**Calculated work function and maximum atomic spin moment of films with (110) faces**

The table lists the work function and maximum atomic spin moment of 7 films with (110) faces. All values were calculated with PBE in Quantum ESPRESSO.

```
crystal       crystal structure                    film  work function (eV)  max. spin moment of an atom (μB)
FeNi(110)                P4/mmm                   8.9 Å               4.560                               3.0
MnBiSb3(110)                  –  8 Å, Bi at the surface               4.279                               3.6
Fe2CoAu(110)               Pmmm                   6.5 Å               4.752                               2.9
FeRu2Si(110)            Heusler                   8.3 Å               4.743                               3.0
Fe3Ni2(110)              I4/mmm                   7.1 Å               4.496                               3.0
NiPdPt2(110)               Pmmm                   4.5 Å               5.350                               1.0
FeCu3(110)               P4/mmm                   7.2 Å               4.462                               2.9
```

NiPdPt2(110) has the largest work function, with 5.350 eV. MnBiSb3(110) has the smallest, with 4.279 eV. Crystals with a larger work function mostly have a smaller maximum atomic spin moment. An exception is FeRu2Si(110). Its work function of 4.743 eV is larger than the 4.462 eV of FeCu3(110). Its maximum atomic spin moment of 3.0 μB is larger than the 2.9 μB of FeCu3(110).